Formation energies computed for crystals of the CsCl type

The table listed the formation energies of 9 crystals of the CsCl type, calculated with r2SCAN in the unnamed plane-wave code. The mean atomic mass listed for each crystal followed from its formula and was not computed.

| crystal | mean atomic mass (u) | formation energy (eV/atom) |
|---|---|---|
| LiH | 4.0 | −0.227 |
| LiCl | 21.2 | −1.766 |
| CaO | 28.0 | −2.742 |
| KF | 29.0 | −2.872 |
| NiAl | 42.8 | −0.676 |
| TiCo | 53.4 | −0.271 |
| CoGa | 64.3 | −0.175 |
| ScPd | 75.7 | −0.933 |
| SrTe | 107.6 | −1.774 |

No crystal in the table exceeded CoGa in formation energy, which came to −0.175 eV/atom, and none fell below KF, at −2.872 eV/atom. The mean atomic mass and the formation energy showed no evident connection among these crystals.